Band gaps of crystals of two elements, calculated values

For 8 crystals of two elements, the band gaps were computed with evGW0@r2SCAN in VASP. The table shows them. These values rest on structures relaxed with r2SCAN+D3(BJ). The mean atomic mass in the table is not a calculated result. It follows from the formula.

```json
[
  {"crystal": "HfS2 (CdI2 type)", "mean atomic mass (u)": 80.9, "band gap (eV)": 2.17},
  {"crystal": "CS2 (rutile)", "mean atomic mass (u)": 25.4, "band gap (eV)": 5.83},
  {"crystal": "RuO4 (C2/c)", "mean atomic mass (u)": 33.0, "band gap (eV)": 5.19},
  {"crystal": "SeO2 (Aea2)", "mean atomic mass (u)": 37.0, "band gap (eV)": 3.66},
  {"crystal": "MoF6 (Pnma)", "mean atomic mass (u)": 30.0, "band gap (eV)": 8.19},
  {"crystal": "GaSe (P6_3mc)", "mean atomic mass (u)": 74.3, "band gap (eV)": 2.12},
  {"crystal": "AuCl3 (P2_1/c)", "mean atomic mass (u)": 75.8, "band gap (eV)": 3.53},
  {"crystal": "WS2 (R3m)", "mean atomic mass (u)": 82.7, "band gap (eV)": 1.48}
]
```

- As a tendency, a larger band gap goes with a lower mean atomic mass.
- Not every pair follows the tendency. HfS2 has a larger band gap than GaSe (2.17 eV against 2.12 eV), yet its mean atomic mass of 80.9 u is higher than the 74.3 u of GaSe.
- The band gap ranges from 1.48 eV for WS2 to 8.19 eV for MoF6.